Computed volume per atom and formation energy for crystals that contain silicon

Below are calculated values for 14 crystals that contain silicon. The table gives the volume per atom and formation energy, computed with PBEsol in Quantum ESPRESSO. The mean atomic mass comes from the formula, not from the calculations.

<table>
<tr><th>crystal</th><th>volume per atom (Å³)</th><th>mean atomic mass (u)</th><th>formation energy (eV/atom)</th></tr>
<tr><td>SnSiO4 (P2)</td><td>13.95</td><td>35.1</td><td>-2.116</td></tr>
<tr><td>Si3Pb (Fmm2)</td><td>25.51</td><td>72.9</td><td>0.354</td></tr>
<tr><td>Zr2Ru3MoSi3 (Amm2)</td><td>14.93</td><td>74.0</td><td>-0.793</td></tr>
<tr><td>PdPtSiGe (Pmc2_1)</td><td>15.37</td><td>100.6</td><td>-0.573</td></tr>
<tr><td>YTaSi2O8 (I-4m2)</td><td>10.93</td><td>37.8</td><td>-3.056</td></tr>
<tr><td>AlSi2Se6 (C222)</td><td>32.26</td><td>61.9</td><td>-0.177</td></tr>
<tr><td>ZrMoSi3Ge (Amm2)</td><td>15.03</td><td>57.3</td><td>-0.422</td></tr>
<tr><td>NbSi2 (P6_222)</td><td>14.37</td><td>49.7</td><td>-0.663</td></tr>
<tr><td>Zn4SiSnO8 (F-43m)</td><td>10.65</td><td>38.3</td><td>-1.714</td></tr>
<tr><td>BaHfSi3O9 (P-6c2)</td><td>14.19</td><td>38.9</td><td>-3.155</td></tr>
<tr><td>BaSrCd4Si4 (Cm)</td><td>22.64</td><td>78.7</td><td>-0.204</td></tr>
<tr><td>MgSiO3 (C2/c)</td><td>10.85</td><td>20.1</td><td>-2.897</td></tr>
<tr><td>Ni2Pd2Si3Ge (Pm)</td><td>13.58</td><td>60.9</td><td>-0.506</td></tr>
<tr><td>CoSi (Pnma)</td><td>11.25</td><td>43.5</td><td>-0.596</td></tr>
</table>

The largest volume per atom belongs to AlSi2Se6, at 32.26 Å³. The smallest belongs to Zn4SiSnO8, at 10.65 Å³. In general, a higher mean atomic mass goes with a larger volume per atom. PdPtSiGe and AlSi2Se6 go against this. PdPtSiGe has a higher mean atomic mass (100.6 u against 61.9 u), yet its volume per atom is smaller (15.37 Å³ against 32.26 Å³). Si3Pb and Zr2Ru3MoSi3 have nearly the same mean atomic mass, 72.9 u and 74.0 u. Their volumes per atom differ clearly, with 25.51 Å³ against 14.93 Å³. The mean volume per atom is 12.11 Å³ for the 5 crystals that contain oxygen, and 18.33 Å³ for the others.